On the band gaps of crystals of space group P3m1

The following table gathers calculated band gaps for 8 crystals of space group P3m1. The calculations were performed in FLEUR MaX-R8.1 at the revPBE level. Structural relaxation had been carried out in advance with PBEsol. Unlike the other columns, the mean atomic mass is fixed by the formula alone and was not calculated.

| crystal | band gap (eV) | mean atomic mass (u) |
|---|---|---|
| Al3InN4 | 1.48 | 31 |
| Y2Sc3GaN6 | 0.32 | 39 |
| Y3Al2InN6 | 1.33 | 43 |
| BaAlSiH | 0.74 | 48 |
| HfMoSi | 0.00 | 101 |
| NiCuPt | 0.00 | 106 |
| HfWSi | 0.00 | 130 |
| InBiTe | 0.00 | 150 |

There is a general tendency for the band gap to be smaller in those crystals whose mean atomic mass is higher. The tendency does not hold for Y3Al2InN6 and Y2Sc3GaN6. Although the mean atomic mass of Y3Al2InN6 is higher (43 u as against 39 u), its band gap of 1.33 eV is larger than the 0.32 eV of Y2Sc3GaN6. For the other crystals the mean band gap is 0.06 eV, while for the 3 that contain aluminium it is 1.18 eV.